For 10 sulfur-doped crystals that contain selenium, the table gives the density of states near the Fermi level, substitution energy and distance to the site's neighbours as calculated with PBEsol in the unnamed code.

\begin{tabular}{lrrrrr}
\hline
crystal & crystal structure & defect & DOS within 0.4 eV of the Fermi level (states/eV per atom) & substitution energy (eV) & mean distance to neighbours (Å) \\
\hline
In2Ni3Se2 & R-3m & S-doped, cell of 28 atoms & 0.498 & -0.4 & 2.141 \\
Cu3AsSe4 & I-42m & S-doped, cell of 32 atoms & 0.398 & -0.2 & 2.264 \\
CrNiSe2 & P-3m1 & S-doped, cell of 36 atoms & 0.616 & -0.5 & 2.277 \\
Nb4VSe8 & P6\_3/mmc & S-doped, cell of 26 atoms & 0.409 & -0.4 & 2.436 \\
Ti3Se4 & P6\_3/m & S-doped, cell of 28 atoms & 0.555 & -0.4 & 2.438 \\
PtTeSe & Cm & S-doped, cell of 27 atoms & 0.360 & 0.1 & 2.444 \\
Ir3Te4Se4 & P-1 & S-doped, cell of 33 atoms & 0.347 & 0.1 & 2.453 \\
TiSe & NiAs type & S-doped, cell of 36 atoms & 0.609 & -0.7 & 2.481 \\
Ag4TeSe5 & I4/m & S-doped, cell of 30 atoms & 0.441 & 0.1 & 2.695 \\
CdSe & rock salt & S-doped, cell of 54 atoms & 0.283 & -0.1 & 2.747 \\
\hline
\end{tabular}

Crystals with a higher substitution energy tend to have a lower density of states near the Fermi level, although the trend is not strict. Compared with S-doped CdSe, S-doped PtTeSe has a higher substitution energy (0.1 eV against -0.1 eV) but a higher density of states near the Fermi level (0.360 states/eV per atom against 0.283 states/eV per atom), contrary to the trend. For the 3 crystals that contain tellurium, we find a mean substitution energy of 0.1 eV. The remaining crystals average -0.4 eV.